**Table of Fermi velocity, net spin moment per atom and density of states near the Fermi level for crystals of two elements**

This table covers Fermi velocity, net spin moment per atom and density of states near the Fermi level for 9 crystals of two elements. The numbers come from calculations. They were run in PySCF with PBEsol. The geometries were not relaxed in this step. They had been relaxed with PBE before. The mean atomic mass is known from the formula alone. The calculations do not produce it.

| crystal | structure | mean Fermi velocity (×10⁵ m/s) | mean atomic mass (u) | net moment per atom (μB) | DOS within 0.2 eV of the Fermi level (states/eV per atom) |
|---|---|---|---|---|---|
| DyEr | WC type | 0.72 | 164.88 | 4.30 | 5.219 |
| SmCd | CsCl type | 0.98 | 131.38 | 3.12 | 4.665 |
| ErLu | WC type | 1.20 | 171.12 | 1.62 | 3.893 |
| CoRh | CsCl type | 3.12 | 80.92 | 1.58 | 1.394 |
| ErBi | rock salt | 0.57 | 188.12 | 1.36 | 6.008 |
| CoRh | WC type | 3.65 | 80.92 | 1.25 | 1.069 |
| Ni3Ag | Fm-3m | 1.81 | 70.99 | 0.41 | 1.589 |
| RuMo | CsCl type | 3.32 | 98.51 | 0.25 | 1.986 |
| TiCo | CsCl type | 3.11 | 53.40 | 0.00 | 1.411 |

There is a trend here. Where the net spin moment per atom is larger, the mean atomic mass is mostly higher as well. An exception is SmCd compared with ErBi. Its net spin moment per atom is larger: 3.12 μB versus 1.36 μB. Its mean atomic mass is lower: 131.38 u versus 188.12 u. DyEr has the largest net spin moment per atom in the table, at 4.30 μB. TiCo has the smallest, at 0.00 μB.